# Calculated mean nearest-neighbour distance and surface energy for films that contain zinc

Calculations with MACE-MPA-0 in MACE provide the mean nearest-neighbour distance and surface energy of 9 films that contain zinc, which are given in the table below.

```json
[
  {"crystal": "ZnSiN2(100)", "crystal structure": "Pna2_1", "film": "5.2 Å", "mean nearest-neighbour distance (Å)": 1.7356, "surface energy (J/m²)": 1.679},
  {"crystal": "ZnGeN2(100)", "crystal structure": "Pna2_1", "film": "5.5 Å", "mean nearest-neighbour distance (Å)": 1.8388, "surface energy (J/m²)": 1.401},
  {"crystal": "ZnO(110)", "crystal structure": "rock salt", "film": "6.0 Å", "mean nearest-neighbour distance (Å)": 2.0407, "surface energy (J/m²)": 1.344},
  {"crystal": "Mg3Zn2O5(010)", "crystal structure": "Immm", "film": "4.2 Å", "mean nearest-neighbour distance (Å)": 2.1300, "surface energy (J/m²)": 0.706},
  {"crystal": "ZnNiSe2(11-20)", "crystal structure": "R-3m", "film": "5.4 Å", "mean nearest-neighbour distance (Å)": 2.4348, "surface energy (J/m²)": 0.556},
  {"crystal": "ZnCdHgS3(11-20)", "crystal structure": "P3m1", "film": "6.0 Å", "mean nearest-neighbour distance (Å)": 2.4282, "surface energy (J/m²)": 0.284},
  {"crystal": "Na2Zn(101)", "crystal structure": "I4/mcm", "film": "11.2 Å", "mean nearest-neighbour distance (Å)": 2.9494, "surface energy (J/m²)": 0.243},
  {"crystal": "MnZnTe2(10-10)", "crystal structure": "P-3m1", "film": "14.2 Å", "mean nearest-neighbour distance (Å)": 2.8184, "surface energy (J/m²)": 0.193},
  {"crystal": "Zn2TeS(11-20)", "crystal structure": "R3m", "film": "4.0 Å", "mean nearest-neighbour distance (Å)": 2.3683, "surface energy (J/m²)": 0.161}
]
```

The mean nearest-neighbour distance is largest for Na2Zn(101), at 2.9494 Å, and smallest for ZnSiN2(100), at 1.7356 Å. As the surface energy increases, the mean nearest-neighbour distance mostly decreases. Compare ZnNiSe2(11-20) with Zn2TeS(11-20). The surface energy is higher for ZnNiSe2(11-20) (0.556 J/m², against 0.161 J/m²), while the mean nearest-neighbour distance of ZnNiSe2(11-20) is larger (2.4348 Å, against 2.3683 Å).